**Crystals of space group Pnma that contain sulfur compared by band gap and effective hole mass**

Collected here are 9 crystals of space group Pnma that contain sulfur together with their band gap and effective hole mass, as calculated in VASP 6.6.1 with PBE.

```json
[
  {"crystal": "Sc2PbS4", "band gap (eV)": 1.6, "hole mass (mₑ)": 0.642},
  {"crystal": "SnAs2S4", "band gap (eV)": 0.7, "hole mass (mₑ)": 1.760},
  {"crystal": "Bi2S3", "band gap (eV)": 1.4, "hole mass (mₑ)": 0.877},
  {"crystal": "Sr2ZnS3", "band gap (eV)": 2.4, "hole mass (mₑ)": 0.633},
  {"crystal": "AgS", "band gap (eV)": 1.0, "hole mass (mₑ)": 2.432},
  {"crystal": "CaZrS3", "band gap (eV)": 1.2, "hole mass (mₑ)": 0.371},
  {"crystal": "Mg2SnS4", "band gap (eV)": 2.1, "hole mass (mₑ)": 0.742},
  {"crystal": "CuSbS2", "band gap (eV)": 0.8, "hole mass (mₑ)": 3.685},
  {"crystal": "PbAs2S4", "band gap (eV)": 0.8, "hole mass (mₑ)": 0.853}
]
```

On the whole, the band gap is smaller where the effective hole mass is larger, although the rule is not strict. Mg2SnS4 and CaZrS3 provide a counterexample. The effective hole mass of Mg2SnS4 is larger (0.742 mₑ against 0.371 mₑ), but the band gap of Mg2SnS4 is larger (2.1 eV against 1.2 eV). Of the crystals in the table, CuSbS2 has the largest effective hole mass, at 3.685 mₑ, while CaZrS3 has the smallest, at 0.371 mₑ. Sc2PbS4 and Sr2ZnS3 have nearly the same effective hole mass, 0.642 mₑ and 0.633 mₑ, but clearly different band gaps, 1.6 eV and 2.4 eV.